## Crystals of space group P4/mmm compared by elastic constant C33 and Drude plasma energy

Calculations with PBE in VASP provide the elastic constant C33 and Drude plasma energy of the 10 crystals of space group P4/mmm shown in the table below.

```
crystal  C33 (GPa)  Drude plasma energy (eV)
TaNi2Ru     330.79                       4.1
TaCu2Ru     236.95                       4.4
TiTaRu2     291.88                       4.5
TiAl        170.48                       4.8
Al2CoRu     317.45                       5.1
Ti2CN       546.17                       5.8
Al2CoCu     165.02                       5.8
LaSnPb2      66.69                       6.3
Al2PtRh     304.49                       6.3
CoPt        305.69                       6.8
```

CoPt stands at the upper end of the range, with a Drude plasma energy of 6.8 eV, and TaNi2Ru at the lower end, with 4.1 eV. No clear relation between the Drude plasma energy and the elastic constant C33 is evident in this table. Of the crystals in the table, 3 contain tantalum. Their mean Drude plasma energy is 4.3 eV, while that of the remaining crystals is 5.8 eV.